### Mean nearest-neighbour distance, band gap and ionisation energy of films that contain arsenic from calculation

We report the mean nearest-neighbour distance, band gap and ionisation energy of 12 films that contain arsenic. Each value was calculated with r2SCAN, as implemented in VASP 6.6.1.

| crystal | crystal structure | film | mean nearest-neighbour distance (Å) | band gap (eV) | ionisation energy (eV) |
|---|---|---|---|---|---|
| Ga4Sb3As(010) | Cm | 10.6 Å | 2.5434 | 0.761 | 4.8 |
| AlTlAsP(11-20) | P3m1 | 12.3 Å | 2.4526 | 0.748 | 5.0 |
| SbAs(11-20) | R3m | 6.1 Å | 2.5632 | 0.541 | 5.1 |
| InAs(110) | zinc blende | 8.6 Å | 2.6255 | 1.164 | 5.1 |
| GaAs(110) | zinc blende | 12.1 Å | 2.4376 | 1.188 | 5.2 |
| AlInAs2(11-20) | P3m1 | 12.4 Å | 2.4887 | 1.461 | 5.3 |
| AlGa2As3(110) | Cmc2_1 | 11.8 Å | 2.4223 | 1.613 | 5.4 |
| Al5SbAs3P(11-20) | R3m | 8.1 Å | 2.4259 | 1.233 | 5.4 |
| In4AsP3(010) | Cm | 10.5 Å | 2.5426 | 1.512 | 5.4 |
| AlAs(110) | zinc blende | 16.1 Å | 2.4415 | 1.372 | 5.6 |
| AlInAsP(100) | Pmn2_1 | 4.1 Å | 2.3773 | 2.206 | 5.8 |
| RbAsF6(11-20) | R-3 | 7.6 Å | 1.8900 | 6.620 | 10.0 |

The mean nearest-neighbour distance mostly decreases as the ionisation energy increases. Compared with GaAs(110), In4AsP3(010) has a higher ionisation energy (5.4 eV against 5.2 eV) but a larger mean nearest-neighbour distance (2.5426 Å against 2.4376 Å), contrary to the trend. The mean nearest-neighbour distance is largest for InAs(110) (2.6255 Å) and smallest for RbAsF6(11-20) (1.8900 Å).